Films with (010) faces that contain carbon: mean nearest-neighbour distance and surface energy

For 8 films with (010) faces that contain carbon, we collect here the mean nearest-neighbour distance and surface energy as obtained from PBE calculations carried out in the unnamed code.

\begin{tabular}{lrrrr}
\hline
crystal & crystal structure & film & mean nearest-neighbour distance (Å) & surface energy (J/m²) \\
\hline
CoAuSe2C2(010) & Pc & 16.9 Å & 1.96 & 0.13 \\
Si2Ge3Sn2C(010) & Cm & 3.9 Å & 2.23 & 0.40 \\
TaNb2CN2(010) & Imm2 & 4.4 Å & 2.14 & 1.24 \\
Hf2TiCN2(010) & Imm2 & 4.5 Å & 2.17 & 1.58 \\
SiGe2Sn3C6(010) & Cm & 10.2 Å & 1.98 & 1.76 \\
Nb2CN(010) & C2/m & 7.9 Å & 2.12 & 2.58 \\
Ta3CN2(010) & Amm2 & 13.8 Å & 2.07 & 3.04 \\
ZrTa3C4(010) & P2\_1/m & 4.8 Å & 2.18 & 3.43 \\
\hline
\end{tabular}

At one end of the range stands Si2Ge3Sn2C(010), with a mean nearest-neighbour distance of 2.23 Å, and at the other CoAuSe2C2(010), with 1.96 Å. For these crystals, the surface energy and the mean nearest-neighbour distance appear to vary independently of one another.